So far, 7 films that contain phosphorus have been calculated with LDA in the unnamed code, and their surface energy, band gap and mean nearest-neighbour distance are listed in the table.

| crystal | crystal structure | film | surface energy (J/m²) | band gap (eV) | mean nearest-neighbour distance (Å) |
|---|---|---|---|---|---|
| MnRhP4(110) | P2/m | 9.7 Å | 1.693 | 0.00 | 2.206 |
| Ta2AsP(010) | Imm2 | 5.0 Å | 3.055 | 0.00 | 2.487 |
| InCuPI(11-20) | R3m | 18.6 Å | 0.532 | 0.76 | 2.354 |
| Ga3AsP2(11-20) | P3m1 | 3.9 Å | 0.744 | 1.62 | 2.287 |
| InP(10-10) | wurtzite | 3.6 Å | 0.578 | 1.70 | 2.461 |
| GaAlP2(11-20) | P3m1 | 3.8 Å | 0.822 | 1.96 | 2.270 |
| Ga5AsP2N2(11-20) | R3m | 3.6 Å | 0.467 | 2.12 | 2.023 |

Where the surface energy is higher, the band gap is usually smaller. For GaAlP2(11-20) and InCuPI(11-20), things go the other way: GaAlP2(11-20) leads in surface energy with 0.822 J/m² against 0.532 J/m², but its band gap is larger, at 1.96 eV compared with 0.76 eV.